Density and mean nearest-neighbour distance of crystals that contain strontium

The values in the table were obtained from SevenNet-l3i5+D3(BJ) calculations in SevenNet and cover the density and mean nearest-neighbour distance of 13 crystals that contain strontium. The column for mean atomic mass was filled in from the formulas, not from the calculations.

\begin{tabular}{lrrr}
\hline
crystal & mean atomic mass (u) & density (g/cm³) & mean nearest-neighbour distance (Å) \\
\hline
SrAl2SnO6 (R32) & 36 & 5.6 & 1.9691 \\
BaSrTi2O6 (Pmm2) & 42 & 5.5 & 2.0856 \\
SrTiO3 (I4/mcm) & 37 & 5.1 & 2.0988 \\
SrTiO3 (cubic perovskite) & 37 & 5.1 & 2.1206 \\
SrSnO3 (I4/mcm) & 51 & 6.3 & 2.1750 \\
SrZrO3 (I4/mcm) & 45 & 5.3 & 2.2072 \\
Sr2ScBiO6 (P4/mmm) & 53 & 6.1 & 2.2132 \\
SrSnO2 (P2\_1/c) & 60 & 5.8 & 2.2203 \\
Sr2SnPbF8 (P4mm) & 54 & 5.5 & 2.3071 \\
SrMgO2 (P4/mmm) & 36 & 4.3 & 2.3922 \\
SrBiS2F (P4/nmm) & 76 & 5.6 & 2.5705 \\
SrSbSe2F (P4/nmm) & 77 & 5.4 & 2.6061 \\
Sr2SeS (P4/mmm) & 72 & 4.2 & 3.0540 \\
\hline
\end{tabular}

Across the table, the mean atomic mass was generally higher for crystals whose mean nearest-neighbour distance was larger. SrMgO2 did not follow this tendency. Its mean nearest-neighbour distance was larger than that of SrSnO3 (2.3922 Å against 2.1750 Å), yet its mean atomic mass was lower, at 36 u against 51 u. Of the crystals in the table, Sr2SeS had the largest mean nearest-neighbour distance, at 3.0540 Å, and SrAl2SnO6 the smallest mean nearest-neighbour distance, at 1.9691 Å.